Band gap, ionisation energy and electron affinity in a set of films with (001) faces

Calculations with HSEsol, run in VASP 6.6.1, provide the band gap, ionisation energy and electron affinity of the 13 films with (001) faces listed below. The atomic positions and cell shapes had been optimized beforehand with PBEsol.

| crystal | crystal structure | film | band gap (eV) | ionisation energy (eV) | electron affinity (eV) |
|---|---|---|---|---|---|
| BaH2(001) | Pnma | 7.8 Å | 3.50 | 4.3 | 0.85 |
| LiCl(001) | rock salt | 12.7 Å | 7.10 | 8.1 | 0.96 |
| K2In3I5(001) | – | 12 Å, K at the surface | 2.58 | 4.8 | 2.24 |
| HfGeO4(001) | P2/c | 9.9 Å | 4.29 | 7.0 | 2.66 |
| PbTe(001) | rock salt | 6.4 Å | 1.63 | 4.8 | 3.20 |
| SnPb2S3(001) | Immm | 12.4 Å | 1.05 | 4.3 | 3.21 |
| SiGe(001) | Pmma | 11.1 Å, H-capped | 1.77 | 5.2 | 3.43 |
| MgHfTiO5(001) | C2/m | 10.1 Å | 3.33 | 6.8 | 3.47 |
| TaInO4(001) | P2/c | 7.8 Å | 4.22 | 7.8 | 3.55 |
| SnTe(001) | rock salt | 9.4 Å | 0.51 | 4.3 | 3.81 |
| TiGe2O6(001) | C2 | 17.3 Å | 5.40 | 9.6 | 4.23 |
| In3Au2I5(001) | – | 12 Å, Au at the surface | 1.67 | 6.0 | 4.33 |
| SnSO(001) | P2_13 | 8.6 Å | 1.58 | 6.7 | 5.16 |

As a rule, those crystals whose band gap is larger also have an ionisation energy that is higher. An exception is BaH2(001) compared with SnSO(001). Its band gap is larger: 3.50 eV versus 1.58 eV. Its ionisation energy is lower: 4.3 eV versus 6.7 eV. Averaged over the 3 crystals that contain tin, the band gap is 1.05 eV. For the remaining crystals the average is 3.55 eV.